In the following table I have gathered the band gaps of 15 crystals that contain gallium, which were obtained from HSE03 calculations carried out in VASP 6.6.1. These calculations start from crystal structures which had been relaxed with r2SCAN beforehand. While the other values come from the calculations, the mean atomic mass is fixed by the formula of each crystal.

| crystal | mean atomic mass (u) | band gap (eV) |
|---|---|---|
| GaAl3N4 (Cm) | 25.8 | 4.7 |
| Sc4AlGaIn2N8 (Fmm2) | 38.6 | 2.4 |
| Sc3GaInN5 (I4mm) | 38.9 | 1.3 |
| YGaO3 (P6_3cm) | 41.3 | 4.5 |
| GaInO3 (Pnma) | 46.5 | 3.1 |
| Ga2S3 (Cc) | 47.1 | 2.8 |
| Ga3InP4 (P3m1) | 56.0 | 1.3 |
| GaInS3 (Cc) | 56.1 | 2.2 |
| GaIn3S6 (P1) | 60.7 | 2.0 |
| Ga2In3AsN4 (Imm2) | 61.5 | 0.0 |
| GaInSe3 (P6_3/mmc) | 84.3 | 0.0 |
| GaIn3Sb3P (Amm2) | 101.3 | 0.2 |
| AlGaIn2Sb4 (R3m) | 101.7 | 0.3 |
| GaIn2Sb3 (Cc) | 110.8 | 0.3 |
| AlGaInBiSb4 (I-4) | 113.4 | 0.0 |

Crystals with a higher mean atomic mass tend to have a smaller band gap, although this is a general tendency and not a strict rule. One exception can be seen when comparing GaIn2Sb3 with Ga2In3AsN4. Although GaIn2Sb3 has the higher mean atomic mass (110.8 u against 61.5 u), its band gap of 0.3 eV is larger than that of Ga2In3AsN4, which is 0.0 eV.

Another case that goes against the trend involves Ga2S3 and Sc3GaInN5, where the mean atomic mass of Ga2S3 (47.1 u) is higher than that of Sc3GaInN5 (38.9 u), while the band gap of Ga2S3, at 2.8 eV, is larger than that of Sc3GaInN5, at 1.3 eV. Taking only the 12 crystals that contain indium, the mean band gap is 1.1 eV, while for the remaining crystals it is 4.0 eV.